### Defect formation energy and maximum gap near the Fermi level of point defects in crystals that contain tungsten

Here are 9 point defects in crystals that contain tungsten together with their defect formation energy and maximum gap near the Fermi level. These values are calculated, not measured: the method is rev-vdW-DF2, and the program is VASP.

| crystal | crystal structure | defect | defect formation energy (eV) | max. gap near the Fermi level (eV) |
|---|---|---|---|---|
| WMoTeSe3 | P3m1 | Se-on-Mo antisite, cell of 24 atoms | 4.64 | 0.3 |
| W2Mo2Se7S | P3m1 | Se vacancy (site 1 of 7), cell of 35 atoms | 2.97 | 0.6 |
| WMoSe2S2 | P-6m2 | Se vacancy, cell of 23 atoms | 2.72 | 0.4 |
| WMoTe3Se | P3m1 | Te vacancy (site 3 of 3), cell of 23 atoms | 2.48 | 0.3 |
| W4Se7S | P3m1 | S interstitial, cell of 37 atoms | 1.29 | 0.5 |
| NbReW2S8 | Pmm2 | O interstitial, cell of 25 atoms | 0.82 | 0.6 |
| WMoS4 | P-6m2 | W-on-Mo antisite, +1.6% biaxial strain in the (0001) plane, cell of 24 atoms | 0.19 | 0.7 |
| WTe2 | P6_3/mmc | Li interstitial, cell of 25 atoms | 0.08 | 0.6 |
| W2SeS3 | P3m1 | S-on-Se antisite, cell of 24 atoms | -0.70 | 0.9 |

Now compare defect formation energy with maximum gap near the Fermi level. On the whole, the crystals with a higher defect formation energy are the ones whose maximum gap near the Fermi level is smaller. An exception appears with the Se vacancy in W2Mo2Se7S and the Te vacancy in WMoTe3Se. Although the Se vacancy in W2Mo2Se7S has the higher defect formation energy (2.97 eV against 2.48 eV), its maximum gap near the Fermi level of 0.6 eV is larger than the 0.3 eV of the Te vacancy in WMoTe3Se.

Among the crystals, 5 contain molybdenum. Their defect formation energy averages 2.60 eV, and that of the other crystals averages 0.37 eV. If we sort by defect formation energy, the Se-on-Mo antisite in WMoTeSe3 comes out on top with 4.64 eV and the S-on-Se antisite in W2SeS3 ends up last with -0.70 eV. The defects are neutral, and their energies are for atoms exchanged with the pure elements.